The table below lists the formation energy and elastic constant C11 of 18 crystals that contain tin, which we calculate with PET-MAD-S 1.6 in UPET 0.3.1.

| crystal | structure | formation energy (eV/atom) | C11 (GPa) |
|---|---|---|---|
| Ca2SnPCl3 | P4/mmm | -1.76 | 90 |
| Na2SrSnS4 | I-42m | -1.37 | 65 |
| Rb2SnPbI6 | P4/mmm | -1.19 | 25 |
| ZrSnS4 | P-4m2 | -0.93 | 74 |
| SnPb2TeSe2 | I4/mmm | -0.54 | 72 |
| SnS2 | Fd-3m | -0.52 | 72 |
| Si3SnSe8 | P-4 | -0.48 | 41 |
| KSnP | P6_3mc | -0.47 | 63 |
| Be2SiSnAs4 | I-4 | -0.26 | 116 |
| AlAuSn2 | P-3m1 | -0.04 | 97 |
| InAg9SnBi | P3m1 | 0.04 | 95 |
| Si12GeSn | R3m | 0.05 | 153 |
| Hf2GeSnC2 | P3m1 | 0.08 | 155 |
| Cu2AgSn | Heusler | 0.09 | 112 |
| CuAgSn | R-3m | 0.11 | 130 |
| Si2Ge3Sn2C | R3m | 0.26 | 133 |
| Si4Ge2SnC3 | R3m | 0.31 | 207 |
| Ge3Sn4C | P-43m | 0.33 | 95 |

Crystals with a higher elastic constant C11 mostly have a higher formation energy as well. Compare Ca2SnPCl3 with Si3SnSe8: Ca2SnPCl3 has the higher elastic constant C11, 90 GPa against 41 GPa, while its formation energy of -1.76 eV/atom is lower than the -0.48 eV/atom of Si3SnSe8. Averaging the elastic constant C11 gives 149 GPa over the 5 crystals that contain germanium and 81 GPa over the others.